The table gives minimum optical phonon frequency, formation energy and volume per atom of 11 crystals that contain strontium. These are calculated values, obtained with MACE-MPA-0 in MACE.

<table>
<tr><th>crystal</th><th>min. optical phonon at Γ (cm⁻¹)</th><th>formation energy (eV/atom)</th><th>volume per atom (Å³)</th></tr>
<tr><td>SrIrPb2O6 (Fm-3m)</td><td>-194</td><td>-1.3529</td><td>15.8</td></tr>
<tr><td>SrCaPI (Pmm2)</td><td>50</td><td>-1.1975</td><td>43.1</td></tr>
<tr><td>SrZr2PbO6 (I-42m)</td><td>-92</td><td>-2.9880</td><td>14.5</td></tr>
<tr><td>SrZrN2 (R-3m)</td><td>83</td><td>-1.3397</td><td>14.7</td></tr>
<tr><td>Sr2LaTaO6 (P4/mmm)</td><td>-273</td><td>-2.9391</td><td>16.5</td></tr>
<tr><td>SrCaHf4Sn2O12 (I4/mmm)</td><td>-156</td><td>-3.0552</td><td>14.3</td></tr>
<tr><td>Sr2ZrPbO6 (P4/m)</td><td>-51</td><td>-2.6102</td><td>14.9</td></tr>
<tr><td>Sr2Zr3SnO9 (P4/mmm)</td><td>-156</td><td>-3.0407</td><td>14.7</td></tr>
<tr><td>SrSc2TiO6 (R32)</td><td>-320</td><td>-3.2201</td><td>13.0</td></tr>
<tr><td>SrSc2HfO6 (P4/mmm)</td><td>-259</td><td>-2.9947</td><td>12.9</td></tr>
<tr><td>SrMnPbBi (I4/mmm)</td><td>19</td><td>-0.1743</td><td>30.1</td></tr>
</table>

In most cases, a larger volume per atom goes with a higher formation energy. Sr2LaTaO6 and SrZrN2 do not fit. With 16.5 Å³ against 14.7 Å³, Sr2LaTaO6 has the larger volume per atom. Its formation energy, -2.9391 eV/atom, is nonetheless lower than that of SrZrN2, -1.3397 eV/atom. For crystals that contain oxygen (8 of them), the average formation energy is -2.7751 eV/atom. For the others it is -0.9038 eV/atom.

Read negative values as imaginary frequencies. Any such value means this form of the structure is not stable. Not every crystal here is known to be possible to make. Some exist only on paper. Calculations of this kind do not settle that.